Listed below are 9 point defects in crystals that contain tungsten with their change in volume per atom and distance to the site's neighbours, each worked out in UPET with PET-OMAD-S.

| crystal | crystal structure | defect | change in volume (%) | mean distance to neighbours (Å) |
|---|---|---|---|---|
| Ta3WN4 | P-6m2 | 6.25% O | 0.40 | 2.251 |
| TaW2Mo2C5 | P3m1 | 25% Mn | -2.31 | 2.059 |
| WMoO6 | P4mm | 8.33% H | -1.36 | 1.811 |
| WMoSi2Ge2 | Amm2 | 16.7% Hf | 1.36 | 2.704 |
| NbW2CN2 | Amm2 | 25% O | 0.89 | 2.231 |
| HfWO4 | Cmmm | Ta-doped, cell of 24 atoms | 0.74 | 2.022 |
| WMoSi3Ge | P4mm | 16.7% In, +0.75% biaxial strain in the (001) plane | 3.06 | 2.721 |
| TaWN2 | P-6m2 | C-doped, cell of 36 atoms | 0.12 | 2.191 |
| Ti2TaWN4 | P3m1 | C-doped, cell of 32 atoms | 0.30 | 2.169 |

As a rule of thumb, the distance to the site's neighbours tends to be larger where the change in volume per atom is larger. There are exceptions. Not every crystal fits, though. Ta-doped HfWO4 has a larger change in volume per atom than C-doped TaWN2 (0.74 % against 0.12 %), yet a smaller distance to the site's neighbours (2.022 Å against 2.191 Å).